**Fermi velocity, Young's modulus and elastic constant C11 of crystals of three elements: calculated values**

We calculated the Fermi velocity, Young's modulus and elastic constant C11 of 13 crystals of three elements with PBEsol, using VASP, and collected the results in the table below.

```
crystal     structure  mean Fermi velocity (×10⁵ m/s)  Young's modulus (GPa)  C11 (GPa)
Na2AlIn         F-43m                           6.373                  43.42      45.03
InCuGe   half-Heusler                           9.210                   7.03      72.72
LiAlCu2       Heusler                          11.022                 121.11     121.38
Sc2GeTe          R-3m                           5.876                 105.23     125.17
LiCu2Ge       Heusler                          10.794                 120.45     125.97
ZnGaNi2        P4/mmm                           5.304                 110.31     180.42
LuNi2Sn       Heusler                           3.986                 127.78     186.90
ZnNi2Cu       Heusler                           6.001                 170.67     208.84
ZrRuSb   half-Heusler                           2.766                 134.33     230.50
AlCuPt2         I-4m2                           6.584                 126.89     248.84
AlCo2Ru       Heusler                           2.907                 226.59     269.95
Ta2PtW         P4/mmm                           3.954                 233.41     381.40
NbCrC            P3m1                           3.801                 322.30     465.70
```

A higher elastic constant C11 was, as a rule, accompanied by a lower Fermi velocity. Against this tendency, the elastic constant C11 of AlCuPt2 (248.84 GPa) exceeded that of ZnGaNi2 (180.42 GPa), while the Fermi velocity of AlCuPt2, at 6.584 ×10⁵ m/s, was higher than that of ZnGaNi2, at 5.304 ×10⁵ m/s. The mean Fermi velocity was 8.722 ×10⁵ m/s among the 5 crystals that contain copper and 4.371 ×10⁵ m/s among the others. Despite a similar elastic constant C11, 125.17 GPa for Sc2GeTe and 125.97 GPa for LiCu2Ge, their Fermi velocity differed markedly, at 5.876 ×10⁵ m/s and 10.794 ×10⁵ m/s. The Fermi velocity ranged from 2.766 ×10⁵ m/s for ZrRuSb to 11.022 ×10⁵ m/s for LiAlCu2.